The distance to the site's neighbours, maximum gap near the Fermi level and change in volume per atom given here for 6 point defects in crystals that contain cadmium are calculated values (PBEsol, VASP 6.6.1).

```json
[
  {"crystal": "MgZnCdO3", "crystal structure": "Cm", "defect": "N-doped, cell of 24 atoms", "mean distance to neighbours (Å)": 2.11, "max. gap near the Fermi level (eV)": 0.418, "change in volume (%)": 0.562},
  {"crystal": "CdP2", "crystal structure": "I4_122", "defect": "12.5% Ag", "mean distance to neighbours (Å)": 2.52, "max. gap near the Fermi level (eV)": 0.604, "change in volume (%)": -0.994},
  {"crystal": "ZnCdSeS", "crystal structure": "Pmm2", "defect": "P-doped, cell of 32 atoms", "mean distance to neighbours (Å)": 2.39, "max. gap near the Fermi level (eV)": 0.901, "change in volume (%)": -0.014},
  {"crystal": "Cd3HgS4", "crystal structure": "P-43m", "defect": "Al-doped, cell of 32 atoms", "mean distance to neighbours (Å)": 2.29, "max. gap near the Fermi level (eV)": 0.700, "change in volume (%)": -0.676},
  {"crystal": "Cd2As3I", "crystal structure": "C2/c", "defect": "25% Se", "mean distance to neighbours (Å)": 2.66, "max. gap near the Fermi level (eV)": 0.622, "change in volume (%)": -2.936},
  {"crystal": "MgCdSn2O6", "crystal structure": "R3", "defect": "8.33% N", "mean distance to neighbours (Å)": 2.18, "max. gap near the Fermi level (eV)": 0.742, "change in volume (%)": 1.047}
]
```

For most pairs of crystals in the table, the one with the larger change in volume per atom has the smaller distance to the site's neighbours. One deviation concerns P-doped ZnCdSeS and Al-doped Cd3HgS4: with -0.014 % against -0.676 %, P-doped ZnCdSeS has the larger change in volume per atom, yet its distance to the site's neighbours, 2.39 Å, is larger than the 2.29 Å of Al-doped Cd3HgS4.